Here are 8 crystals of three elements. The columns show minimum direct gap, elastic constant C11 and minimum optical phonon frequency. These are calculated values. The method is PBEsol, and the program is the unnamed code.

| crystal | structure | minimum direct gap (eV) | C11 (GPa) | min. optical phonon at Γ (cm⁻¹) |
|---|---|---|---|---|
| Rb4PdPt | R-3m | 1.024 | 20.6 | 32.67 |
| ZnHgS2 | P3m1 | 0.246 | 91.9 | 19.65 |
| Mg2TeSe | P-6m2 | 1.318 | 93.4 | 105.76 |
| BaCd2As2 | P-3m1 | 0.292 | 99.4 | 55.27 |
| LiCuS | half-Heusler | 0.946 | 127.0 | 165.85 |
| HfRhP | half-Heusler | 0.980 | 234.4 | 213.58 |
| ThSO | P4/nmm | 0.907 | 250.9 | 94.57 |
| SiGe5N8 | R-3m | 2.127 | 524.1 | 149.67 |

SiGe5N8 has the highest elastic constant C11 in the table, at 524.1 GPa. Rb4PdPt has the lowest, at 20.6 GPa. A higher minimum optical phonon frequency mostly goes with a higher elastic constant C11. The link is not strict. LiCuS and ThSO break this trend. LiCuS has the higher minimum optical phonon frequency of the two, 165.85 cm⁻¹ against 94.57 cm⁻¹. Yet its elastic constant C11 is lower: 127.0 GPa against 250.9 GPa.